The table below lists the transverse speed of sound, Poisson's ratio and volume per atom of 14 crystals of space group Amm2, calculated with GFN1-xTB in tblite 0.8.0. The mean atomic mass in the table is not a result of the calculations. It follows directly from the chemical formula.

```
crystal,mean atomic mass (u),transverse speed of sound (km/s),Poisson's ratio,volume per atom (Å³)
In8As5P3,86.63,1.83,0.36,27.46
GaIn3AsN3,66.39,2.01,0.35,18.11
ZrSi3C4,27.94,4.32,0.32,12.46
HfSi3C4,38.85,3.82,0.30,12.46
Al2Ga2SbP3,51.01,3.00,0.29,22.88
Ga4SbAs2P,72.68,2.43,0.29,24.81
Si7Sn,39.41,3.72,0.29,22.97
Ga4SbAsP2,67.19,2.60,0.29,24.33
AlGa3SbP3,56.35,2.89,0.29,23.35
Ga4SbP3,61.70,2.78,0.28,23.93
GeSnC14,22.47,6.92,0.23,7.17
B4SbP3,32.24,5.28,0.19,13.10
B8SbAsP6,29.31,5.69,0.18,12.61
B4AsP3,26.39,6.11,0.17,12.25
```

With 6.92 km/s, the transverse speed of sound of GeSnC14 is the highest in this table. The transverse speed of sound of In8As5P3, 1.83 km/s, is the lowest. If you compare the mean atomic mass and the transverse speed of sound column, you will see that a higher mean atomic mass mostly goes with a lower transverse speed of sound. Not every pair fits. Take Ga4SbAs2P (mean atomic mass 72.68 u, transverse speed of sound 2.43 km/s) and GaIn3AsN3 (mean atomic mass 66.39 u, transverse speed of sound 2.01 km/s): Ga4SbAs2P has the higher mean atomic mass, yet its transverse speed of sound is higher. On average, the transverse speed of sound is 5.69 km/s for the 3 crystals that contain boron. For the remaining crystals it is 3.30 km/s.